## Calculated density of states near the Fermi level and work function for sheets that contain tantalum

The table lists 10 sheets that contain tantalum with their density of states near the Fermi level and work function. All values were calculated with LDA in VASP. The structures were relaxed beforehand with PBE+D3(BJ).

```
crystal             form  DOS within 0.2 eV of the Fermi level (states/eV per atom)  work function (eV)
TaNbO4          2 layers                                                       0.52                7.30
TaMoS4      single layer                                                       0.49                6.18
Ta2WS6          2 layers                                                       0.55                6.18
TaSnS4      single layer                                                       0.43                5.78
TaSe2       single layer                                                       0.82                5.65
TaSbSe4         2 layers                                                       0.31                5.64
TaSnSe4         3 layers                                                       0.42                5.59
TiTaSe2S2       2 layers                                                       0.46                5.37
Hf3TaSe5S3  single layer                                                       0.30                5.35
HfTaSe4         2 layers                                                       0.39                5.11
```

Of all the crystals here, TaSe2 has the highest density of states near the Fermi level: 0.82 states/eV per atom. At the other end sits Hf3TaSe5S3, with 0.30 states/eV per atom. Crystals with a higher density of states near the Fermi level tend to have a larger work function as well. The rule is not strict. TaSe2 is an exception. Its density of states near the Fermi level is higher than that of TaMoS4 (0.82 states/eV per atom against 0.49 states/eV per atom). Yet its work function is smaller: 5.65 eV against 6.18 eV.